Listed here are 14 crystals of space group I4_1/amd that contain nitrogen with their lattice parameter a and band gap. These are calculated values, obtained with r2SCAN in VASP 6.6.1, not measurements. The mean atomic mass listed here follows from the formula alone and is not an output of the calculations.

```
crystal  mean atomic mass (u)  a (Å)  band gap (eV)
Ti2N                       37  4.135           0.00
Mo2N                       69  4.257           0.00
TiNbN2                     42  4.333           0.00
HfZnN2                     68  4.342           1.48
MgHfN2                     58  4.406           1.25
Ta2CN                      97  4.430           0.00
HfCdN2                     80  4.520           1.02
ScInN2                     47  4.604           1.88
CaHfN2                     62  4.654           0.53
YAlN2                      36  4.707           1.58
YScN2                      40  4.731           0.47
LuInN2                     79  4.756           1.55
YGaN2                      47  4.828           2.09
YInN2                      58  4.853           1.63
```

As a rule, crystals with a larger lattice parameter a also have a larger band gap, though the tendency is not strict. YScN2 and HfZnN2 show an exception. The lattice parameter a is larger for YScN2 (4.731 Å, against 4.342 Å for HfZnN2), yet the band gap of YScN2 is smaller: 0.47 eV against 1.48 eV. Consider YAlN2 1.58 eV, YGaN2 2.09 eV, YInN2 1.63 eV. One element moves down its group while the rest stay the same, yet the band gap goes up at some steps and down at others. The 3 crystals that contain indium have a mean band gap of 1.69 eV. For the others the mean is 0.77 eV.